This table contains surface energy, work function and mean nearest-neighbour distance of 11 films with (110) faces. The values come from r2SCAN calculations run in VASP.

| crystal | crystal structure | film | surface energy (J/m²) | work function (eV) | mean nearest-neighbour distance (Å) |
|---|---|---|---|---|---|
| ZnNi(110) | P4/mmm | 9.4 Å | 1.9 | 4.5 | 2.455 |
| SrPd2BiP(110) | I4mm | 4.4 Å | 0.6 | 3.7 | 2.529 |
| AlRe2B2(110) | Cmmm | 8.8 Å | 3.0 | 4.8 | 2.091 |
| V2In(110) | I4/mmm | 11.2 Å | 2.0 | 4.5 | 2.526 |
| ThS(110) | rock salt | 10.0 Å | 1.3 | 3.0 | 2.830 |
| Cs2WCl6(110) | Fm-3m | 7.2 Å | 0.1 | 4.2 | 2.635 |
| LaSe(110) | rock salt | 10.6 Å | 1.0 | 2.3 | 2.986 |
| CoNiSiGe(110) | Pmm2 | 4.4 Å | 1.1 | 4.9 | 2.329 |
| Ra(110) | bcc | 17.9 Å | 0.3 | 2.3 | 4.514 |
| Ac(110) | fcc | 9.8 Å | 0.7 | 2.7 | 3.927 |
| AuSn(110) | P4/mmm | 9.7 Å | 0.4 | 4.4 | 2.964 |

The highest surface energy in the table belongs to AlRe2B2(110) (3.0 J/m²), the lowest to Cs2WCl6(110) (0.1 J/m²). Where the surface energy is higher, the mean nearest-neighbour distance is usually smaller. The tendency does not hold for Ac(110) compared with Cs2WCl6(110). With surface energy values of 0.7 J/m² and 0.1 J/m², their mean nearest-neighbour distances are 3.927 Å and 2.635 Å, so the mean nearest-neighbour distance of Ac(110) is larger.